With VASP, the substitution energy and maximum gap near the Fermi level were computed at the PBEsol level for 13 sulfur-doped crystals, which are collected in the following table.

| crystal | crystal structure | defect | substitution energy (eV) | max. gap near the Fermi level (eV) |
|---|---|---|---|---|
| LiHF2 | R-3m | S-doped, cell of 32 atoms | 6.4 | 4.64 |
| Y2ScInN4 | P4mm | S-doped, cell of 32 atoms | 0.5 | 0.38 |
| Ga3As2P | Cm | S-doped, cell of 24 atoms | 0.3 | 0.43 |
| Sc3Al2N5 | R-3m | S-doped, cell of 40 atoms | 2.0 | 0.42 |
| Na2HCl | R-3m | S-doped, −0.8% biaxial strain in the (0001) plane, cell of 28 atoms | 3.4 | 3.67 |
| CuI | zinc blende | S-doped, cell of 32 atoms | 0.0 | 1.24 |
| Cs3Rb3IBr2Cl3 | Cmm2 | S-doped, cell of 36 atoms | 3.1 | 3.32 |
| Ga5InAs3P3 | Pm | S-doped, cell of 24 atoms | 0.2 | 0.35 |
| CsRbCl2 | P4/mmm | S-doped, cell of 32 atoms | 3.4 | 3.58 |
| K2NaCl3 | P-3m1 | S-doped, cell of 24 atoms | 3.6 | 3.77 |
| HfTi3O8 | C222 | S-doped, cell of 36 atoms | 4.0 | 1.34 |
| KZn2BBr2O3 | R32 | S-doped, cell of 36 atoms | 2.9 | 3.41 |
| Si3Sn3N8 | P-6 | S-doped, cell of 28 atoms | 3.0 | 0.94 |

The substitution energy ranges from 0.0 eV for S-doped CuI to 6.4 eV for S-doped LiHF2. The substitution energy and the maximum gap near the Fermi level largely increase together: the larger the maximum gap near the Fermi level, the higher the substitution energy in most cases. One deviation is found for S-doped CuI and S-doped Y2ScInN4. The maximum gap near the Fermi level is 1.24 eV for S-doped CuI and 0.38 eV for S-doped Y2ScInN4, while the substitution energy is 0.0 eV and 0.5 eV, so the substitution energy of S-doped CuI is lower despite its larger maximum gap near the Fermi level. Only neutral defects are included, and their energies are taken relative to the pure elements with which atoms are exchanged.